**Band gap, net spin moment per atom and density of crystals of space group R-3m**

Listed here are 6 crystals of space group R-3m together with their band gap, net spin moment per atom and density. The calculations used LDA as implemented in SIESTA. Only the mean atomic mass is not calculated. It is fixed by the formula. Measured band gaps are usually larger than those from LDA.

```json
[
  {"crystal": "MgNiO2", "band gap (eV)": 0.72, "net moment per atom (μB)": 0.500, "mean atomic mass (u)": 28.75, "density (g/cm³)": 5.418},
  {"crystal": "NiO", "band gap (eV)": 0.44, "net moment per atom (μB)": 0.000, "mean atomic mass (u)": 37.35, "density (g/cm³)": 7.372},
  {"crystal": "Fe2SeO", "band gap (eV)": 0.00, "net moment per atom (μB)": 1.524, "mean atomic mass (u)": 51.66, "density (g/cm³)": 7.117},
  {"crystal": "NaCrSe2", "band gap (eV)": 0.67, "net moment per atom (μB)": 0.750, "mean atomic mass (u)": 58.23, "density (g/cm³)": 4.933},
  {"crystal": "CoCu3", "band gap (eV)": 0.00, "net moment per atom (μB)": 0.335, "mean atomic mass (u)": 62.39, "density (g/cm³)": 9.783},
  {"crystal": "FeAu", "band gap (eV)": 0.00, "net moment per atom (μB)": 1.404, "mean atomic mass (u)": 126.41, "density (g/cm³)": 14.717}
]
```

As a rule, the entries with a higher density are those with a smaller band gap. MgNiO2 and NaCrSe2 go against this: MgNiO2 has the higher density of the two (5.418 g/cm³ against 4.933 g/cm³), yet its band gap is larger, 0.72 eV against 0.67 eV.